Band gaps for a set of crystals of space group Pmm2

For 8 crystals of space group Pmm2, the table gives the band gaps as obtained from AM05 calculations carried out with Elk. Before these calculations, the structures were relaxed with a different method, PBEsol. The column with the mean atomic mass is taken from the formula of each crystal rather than computed.

| crystal | mean atomic mass (u) | band gap (eV) |
|---|---|---|
| AlGaPN | 35 | 0.00 |
| AlGaAsP | 51 | 1.20 |
| Zn4TeSe2S | 72 | 1.14 |
| SrCaAsI | 82 | 0.73 |
| Ag2Pt2WMo3 | 135 | 0.00 |
| ScCuTeO | 63 | 0.00 |
| Pt2Ir2WMo3 | 156 | 0.00 |
| Al2In4As3P3 | 69 | 0.70 |

Averaged over the 3 crystals that contain arsenic, the band gap is 0.88 eV. For the remaining crystals the mean is 0.23 eV. Knowing the band gap of a crystal in this table tells us little about its mean atomic mass.